Crystals that contain zirconium and their band gap, effective hole mass and effective electron mass

I ran 7 crystals that contain zirconium through CP2K 2026.2 at the LDA level. The table gives their band gap, effective hole mass and effective electron mass. The structures were relaxed with PBEsol before these calculations. The mean atomic mass is not a result of the runs. It comes from the formula.

```
crystal,band gap (eV),hole mass (mₑ),mean atomic mass (u),electron mass (mₑ)
Zr3N2O3 (Cmc2_1),2.7,1.7,44,1.15
ZrTiZn2O6 (R3),2.6,1.5,37,0.93
Zr3Si3N8 (R3),2.4,1.4,34,1.06
ZrTiPb2O6 (Amm2),2.1,0.5,65,0.29
ZrSiC2 (R3m),0.9,0.8,36,0.47
ZrS2 (P2_1/c),0.4,0.4,52,0.53
ZrTiMn2O6 (R3),0.4,2.1,34,3.26
```

Crystals with a larger effective electron mass mostly have a larger effective hole mass as well. It's a tendency, not a rule. Zr3Si3N8 and ZrTiZn2O6 go against this. Zr3Si3N8 has the larger effective electron mass of the two (1.06 mₑ against 0.93 mₑ), but its effective hole mass is smaller: 1.4 mₑ against 1.5 mₑ. Group the crystals by whether they contain oxygen. The 4 that do have a mean effective hole mass of 1.4 mₑ. The others come to 0.9 mₑ. ZrTiMn2O6 has the largest effective hole mass, at 2.1 mₑ. ZrS2 has the smallest, at 0.4 mₑ.